For 10 crystals of the NiAs type we list here the density of states near the Fermi level and Fermi velocity, which were obtained from calculations with PBE, carried out in GPAW 26.7.0. All structures had first been relaxed with PBEsol, and the present calculations were carried out on these relaxed structures. The mean atomic mass is listed alongside the calculated values, although it follows simply from the composition given by the formula.

```
crystal  mean atomic mass (u)  DOS within 0.2 eV of the Fermi level (states/eV per atom)  mean Fermi velocity (×10⁵ m/s)
MnBi                    132.0                                                      0.490                           5.406
CrN                      33.0                                                      0.714                           3.644
VSe                      65.0                                                      0.843                           2.358
MnSb                     88.3                                                      0.704                           3.208
NiBi                    133.8                                                      0.628                           6.260
RhBi                    155.9                                                      0.601                           6.399
CuBi                    136.3                                                      0.399                           8.901
CdTe                    120.0                                                      0.212                           4.737
PtSb                    158.4                                                      0.445                           7.986
MnAs                     64.9                                                      0.702                           3.316
```

The densities of states near the Fermi level range from 0.212 states/eV per atom for CdTe up to 0.843 states/eV per atom for VSe. The Fermi velocity and the density of states near the Fermi level tend to run in opposite directions: where the Fermi velocity is higher, the density of states near the Fermi level is mostly lower. A departure from this tendency is seen for RhBi and CdTe. Of the two, RhBi has the higher Fermi velocity, 6.399 ×10⁵ m/s compared with 4.737 ×10⁵ m/s, whereas its density of states near the Fermi level, 0.601 states/eV per atom, is higher than the 0.212 states/eV per atom of CdTe. The density of states near the Fermi level shows no consistent trend along the series MnAs 0.702 states/eV per atom, MnSb 0.704 states/eV per atom, MnBi 0.490 states/eV per atom, in which one element descends its group of the periodic table.